**Table of mean nearest-neighbour distance and maximum zone-centre phonon frequency without LO shift for crystals that contain phosphorus**

Below are 12 crystals that contain phosphorus. For each, the mean nearest-neighbour distance and maximum zone-centre phonon frequency without LO shift were calculated. The calculations used SevenNet-0 in SevenNet.

```
crystal,structure,mean nearest-neighbour distance (Å),"max. phonon at Γ, no LO shift (cm⁻¹)"
Tl3PBr6,Fm-3m,2.88,218
LiLaGeP2,Pmmm,2.66,288
Al4Bi2SbP,P3m1,2.61,404
Ta2AsP,P-6m2,2.56,301
EuFe2AsP,I4mm,2.41,377
Ru2AsP,Pmn2_1,2.40,328
Al6AsP5,P3m1,2.39,413
Y4P3F3,P2/m,2.35,472
Co2As2PCl,P2_1,2.29,356
TaPO,P2_1/c,2.17,589
Al4B4P7N,Cm,2.01,800
Nb2VPO10,Pm,1.77,994
```

- In mean nearest-neighbour distance, Tl3PBr6 leads the table with 2.88 Å. Nb2VPO10 comes last with 1.77 Å.
- Crystals with a higher maximum zone-centre phonon frequency without LO shift mostly have a smaller mean nearest-neighbour distance.
- Al4Bi2SbP is an exception. Its maximum zone-centre phonon frequency without LO shift is higher than that of Ru2AsP, 404 cm⁻¹ against 328 cm⁻¹. Yet its mean nearest-neighbour distance is larger, 2.61 Å against 2.40 Å.
- The tendency fails for Al6AsP5 and Co2As2PCl too. With 413 cm⁻¹ against 356 cm⁻¹, Al6AsP5 has the higher maximum zone-centre phonon frequency without LO shift. Its mean nearest-neighbour distance, 2.39 Å, is larger than the 2.29 Å found for Co2As2PCl.